**Table of maximum atomic spin moment and maximum gap near the Fermi level, point defects in crystals that contain oxygen**

For 6 point defects in crystals that contain oxygen, maximum atomic spin moment and maximum gap near the Fermi level were computed. The method was r2SCAN+D3(BJ)-ATM, and the program was the unnamed code. The table shows the results.

| crystal | crystal structure | defect | max. spin moment of an atom (μB) | max. gap near the Fermi level (eV) |
|---|---|---|---|---|
| ZrO2 | P2_1/c | 6.25% Lu | 0.114 | 4.066 |
| Zn3TeO6 | R3 | Zn vacancy (site 3 of 3), cell of 39 atoms | 0.146 | 2.031 |
| Na3VO4 | I-42m | Ti-doped, cell of 32 atoms | 0.219 | 4.032 |
| NbInO4 | P2/c | Si-doped, cell of 24 atoms | 0.385 | 3.224 |
| SnO2 | rutile | 3.12% P | 0.530 | 0.949 |
| Ba2LaRuO6 | P-1 | Se-doped, cell of 40 atoms | 1.806 | 0.912 |

Where the maximum atomic spin moment is larger, the maximum gap near the Fermi level is mostly smaller. Ti-doped Na3VO4 does not follow this. Its maximum atomic spin moment is larger than that of the Zn vacancy in Zn3TeO6, 0.219 μB against 0.146 μB. Yet its maximum gap near the Fermi level is larger: 4.032 eV against 2.031 eV. The maximum gap near the Fermi level is largest for ZrO2 with 6.25% Lu (4.066 eV) and smallest for Se-doped Ba2LaRuO6 (0.912 eV).